**Calculated maximum atomic spin moments for crystals that contain oxygen**

This table reports the maximum atomic spin moments of 7 crystals that contain oxygen, calculated with r2SCAN using VASP. For every crystal, the structure entering these calculations had first been relaxed with PBE+U. Mean atomic masses were obtained from the formulas and are not outputs of the calculations.

\begin{tabular}{lrr}
\hline
crystal & mean atomic mass (u) & max. spin moment of an atom (μB) \\
\hline
Mn2CrSbO6 (P2\_1/c) & 38.0 & 4.53 \\
Ba6Mn5O15 (R3) & 51.5 & 4.43 \\
MnCr3GeO7 (P6\_3) & 33.0 & 4.26 \\
SrMn4O6 (P-4m2) & 36.7 & 3.77 \\
MnSnAs2O8 (C2/c) & 37.6 & 2.87 \\
Ca3NiRu2O9 (Cmcm) & 35.0 & 1.74 \\
NaNi2O3 (C2/m) & 31.4 & 1.50 \\
\hline
\end{tabular}

- The smallest maximum atomic spin moment is found for NaNi2O3 (1.50 μB), the largest maximum atomic spin moment for Mn2CrSbO6 (4.53 μB).
- In most cases, a higher mean atomic mass goes together with a larger maximum atomic spin moment.
- Compared with MnCr3GeO7, MnSnAs2O8 has a higher mean atomic mass (37.6 u vs. 33.0 u) and still a smaller maximum atomic spin moment (2.87 μB vs. 4.26 μB), contrary to the trend.
- Close agreement in mean atomic mass between Mn2CrSbO6 (38.0 u) and MnSnAs2O8 (37.6 u) is not matched by their maximum atomic spin moment, which is 4.53 μB and 2.87 μB.